Band gap and electron affinity computed for films that contain zinc

Calculated band gap and electron affinity of 10 films that contain zinc (PBEsol, VASP).

```
crystal,crystal structure,film,band gap (eV),electron affinity (eV)
ZnSiP2(11-20),P3m1,7.5 Å,0.48,4.702
ZnHgSe2(11-20),R3m,6.2 Å,1.16,4.355
ZnCd2S3(100),C2,12.0 Å,1.70,4.314
ZnHgTeSe(11-20),R3m,6.5 Å,0.99,4.298
ZnGa2TeS3(101),–,"9 Å, Te at the surface",1.52,3.921
Zn4CdSeS4(11-20),R3m,7.8 Å,2.09,3.856
Mg3ZnCd2Te6(010),Cm,13.6 Å,1.77,3.757
ZnTe(110),zinc blende,17.2 Å,1.57,3.543
ScZnGaO4(11-20),R3m,8.2 Å,2.52,3.415
Zn5Se4S(100),I-4m2,4.0 Å,2.42,3.345
```

In most cases a crystal with a larger electron affinity has a smaller band gap. ZnCd2S3(100) is an exception: its electron affinity is larger than that of ZnGa2TeS3(101) (4.314 eV against 3.921 eV), yet its band gap is larger (1.70 eV against 1.52 eV).